All values in the table were calculated with PET-OMat-S using UPET. They cover the outward shift of the neighbours, maximum shift of a host atom and defect formation energy of 12 aluminium vacancies in crystals that contain nickel.

```json
[
  {"crystal": "LuAlNiRe", "crystal structure": "F-43m", "defect": "Al vacancy, cell of 31 atoms", "mean outward shift of neighbours (Å)": 0.104, "max. shift of a host atom (Å)": 0.121, "defect formation energy (eV)": 4.584},
  {"crystal": "Ti2AlNi2Sb", "crystal structure": "R3m", "defect": "Al vacancy, cell of 23 atoms", "mean outward shift of neighbours (Å)": 0.061, "max. shift of a host atom (Å)": 0.069, "defect formation energy (eV)": 3.759},
  {"crystal": "Al3NiRu", "crystal structure": "I4mm", "defect": "Al vacancy (next to 2 Al, 4 Ni and 4 Ru), cell of 24 atoms", "mean outward shift of neighbours (Å)": 0.003, "max. shift of a host atom (Å)": 0.319, "defect formation energy (eV)": 3.014},
  {"crystal": "Al2Ni3Cu3", "crystal structure": "P-4m2", "defect": "Al vacancy, cell of 31 atoms", "mean outward shift of neighbours (Å)": -0.037, "max. shift of a host atom (Å)": 0.080, "defect formation energy (eV)": 2.846},
  {"crystal": "Al3CoNi2", "crystal structure": "Cmmm", "defect": "Al vacancy (next to 2 Co and 6 Ni), cell of 23 atoms", "mean outward shift of neighbours (Å)": -0.020, "max. shift of a host atom (Å)": 0.033, "defect formation energy (eV)": 2.560},
  {"crystal": "AlNi3", "crystal structure": "Cu3Au type", "defect": "Al vacancy, cell of 31 atoms", "mean outward shift of neighbours (Å)": -0.039, "max. shift of a host atom (Å)": 0.039, "defect formation energy (eV)": 2.014},
  {"crystal": "AlTlNi6N2", "crystal structure": "P4/mmm", "defect": "Al vacancy, cell of 39 atoms", "mean outward shift of neighbours (Å)": 0.089, "max. shift of a host atom (Å)": 0.112, "defect formation energy (eV)": 1.753},
  {"crystal": "Al2Ni", "crystal structure": "CdI2 type", "defect": "Al vacancy, cell of 26 atoms", "mean outward shift of neighbours (Å)": 0.017, "max. shift of a host atom (Å)": 0.053, "defect formation energy (eV)": 1.228},
  {"crystal": "Al5Ni2", "crystal structure": "C2/m", "defect": "Al vacancy (next to 8 Al and 5 Ni), cell of 27 atoms", "mean outward shift of neighbours (Å)": -0.055, "max. shift of a host atom (Å)": 0.490, "defect formation energy (eV)": 0.406},
  {"crystal": "Al3Ni", "crystal structure": "Cmmm", "defect": "Al vacancy (next to 8 Al and 4 Ni), cell of 47 atoms", "mean outward shift of neighbours (Å)": -0.154, "max. shift of a host atom (Å)": 1.517, "defect formation energy (eV)": 0.334},
  {"crystal": "Al8Cd2NiPt", "crystal structure": "P2/m", "defect": "Al vacancy (next to 3 Cd and 1 Pt), cell of 23 atoms", "mean outward shift of neighbours (Å)": -0.432, "max. shift of a host atom (Å)": 1.993, "defect formation energy (eV)": 0.146},
  {"crystal": "Al4Ni", "crystal structure": "I4/m", "defect": "Al vacancy, cell of 29 atoms", "mean outward shift of neighbours (Å)": -0.068, "max. shift of a host atom (Å)": 0.500, "defect formation energy (eV)": 0.072}
]
```

The defect formation energy ranges from 0.072 eV for the Al vacancy in Al4Ni to 4.584 eV for the Al vacancy in LuAlNiRe. The outward shift of the neighbours follows the defect formation energy in most cases: a higher defect formation energy, a larger outward shift of the neighbours. The Al vacancy in Al3NiRu has a higher defect formation energy than the Al vacancy in AlTlNi6N2, 3.014 eV against 1.753 eV, but a smaller outward shift of the neighbours, 0.003 Å against 0.089 Å. This runs against the trend.